## Calculated density, formation energy, volume per atom and band gap for crystals of space group I4_1/amd

Here you find 7 crystals of space group I4_1/amd, each with its density, formation energy, volume per atom and band gap. These numbers come from revTPSS calculations run in VASP.

| crystal | density (g/cm³) | formation energy (eV/atom) | volume per atom (Å³) | band gap (eV) |
|---|---|---|---|---|
| HfSiO4 | 6.913 | -3.234 | 10.833 | 5.47 |
| HfGeO4 | 7.503 | -2.636 | 11.623 | 4.33 |
| TiO2 | 3.793 | -3.035 | 11.653 | 2.11 |
| HfSnO4 | 7.624 | -2.348 | 13.112 | 2.41 |
| ThSiO4 | 6.612 | -3.386 | 13.567 | 5.17 |
| TiS2 | 3.193 | -1.178 | 19.414 | 0.00 |
| TiSe2 | 5.203 | -0.986 | 21.895 | 0.00 |

The formation energy and the band gap tend to move in opposite directions: where the formation energy is higher, the band gap is usually smaller. An exception: HfSiO4 has a formation energy of -3.234 eV/atom and ThSiO4 one of -3.386 eV/atom, so the formation energy of HfSiO4 is higher. Even so, the band gap of HfSiO4 (5.47 eV) is larger than that of ThSiO4 (5.17 eV). The 3 crystals that contain titanium have a mean formation energy of -1.733 eV/atom, while the others average -2.901 eV/atom. TiSe2 has the highest formation energy of all entries (-0.986 eV/atom), while ThSiO4 has the lowest (-3.386 eV/atom).